Films that contain zinc: ionisation energy and band gap

The table below gives the calculated ionisation energy and band gap of 11 films that contain zinc, obtained with PBE in Quantum ESPRESSO. All structures were relaxed with PBEsol before these calculations.

\begin{tabular}{lrrrr}
\hline
crystal & crystal structure & film & ionisation energy (eV) & band gap (eV) \\
\hline
CaZn2Sb2(11-20) & P-3m1 & 8.8 Å & 4.0 & 0.7 \\
MgZnO2(001) & – & 8 Å, Zn at the surface & 4.9 & 1.4 \\
ZnO(001) & rock salt & 17.1 Å & 5.1 & 0.9 \\
Mg3Zn5Sn2O10(11-20) & – & 8 Å, Sn at the surface & 5.3 & 1.9 \\
ZnCd2Te2Se(11-20) & P3m1 & 8.8 Å & 5.3 & 1.4 \\
ZnHgTeSe(11-20) & P3m1 & 8.6 Å & 5.4 & 1.1 \\
Zn2TeS(11-20) & P3m1 & 8.1 Å & 5.4 & 2.0 \\
ZnSe(11-20) & wurtzite & 11.9 Å & 5.7 & 2.0 \\
Ta2ZnO6(001) & C2 & 11.7 Å & 6.0 & 3.9 \\
MgZnSe2(11-20) & P3m1 & 8.2 Å & 6.0 & 2.5 \\
ZnS(110) & zinc blende & 3.8 Å & 6.0 & 2.9 \\
\hline
\end{tabular}

The band gap generally follows the ionisation energy: where one is higher, the other is usually larger. The tendency does not hold for ZnHgTeSe(11-20) against Mg3Zn5Sn2O10(11-20): the ionisation energy is higher for ZnHgTeSe(11-20) (5.4 eV against 5.3 eV), whereas its band gap is smaller (1.1 eV against 1.9 eV).